# Crystals of space group P-3c1 and their computed maximum atomic spin moment, formation energy and lattice parameter c

The table below lists maximum atomic spin moment, formation energy and lattice parameter c for 7 crystals of space group P-3c1, all calculated with PBE+U in VASP 6.6.1.

| crystal | max. spin moment of an atom (μB) | formation energy (eV/atom) | c (Å) |
|---|---|---|---|
| Ta2Mn4O9 | 4.61 | −2.684 | 14.52 |
| Nb2Mn4O9 | 4.59 | −2.541 | 14.52 |
| Mg2Nb2V2O9 | 2.59 | −2.858 | 14.39 |
| Ta2Cd2Fe2O9 | 3.76 | −2.328 | 14.29 |
| Mn4Ir2O9 | 4.43 | −1.632 | 14.26 |
| V2Mn4O9 | 4.56 | −2.200 | 14.04 |
| ScMn3In2O9 | 3.84 | −2.303 | 11.51 |

If you compare crystals two at a time, the one with the higher formation energy mostly has the smaller lattice parameter c. The tendency does not hold for Mn4Ir2O9 and ScMn3In2O9. The formation energy is −1.632 eV/atom for Mn4Ir2O9 and −2.303 eV/atom for ScMn3In2O9, while the lattice parameter c is 14.26 Å and 11.51 Å respectively, so the lattice parameter c of Mn4Ir2O9 is larger. Not every crystal in this list is known to be makeable, and some exist only on paper. Calculations of this kind cannot settle that.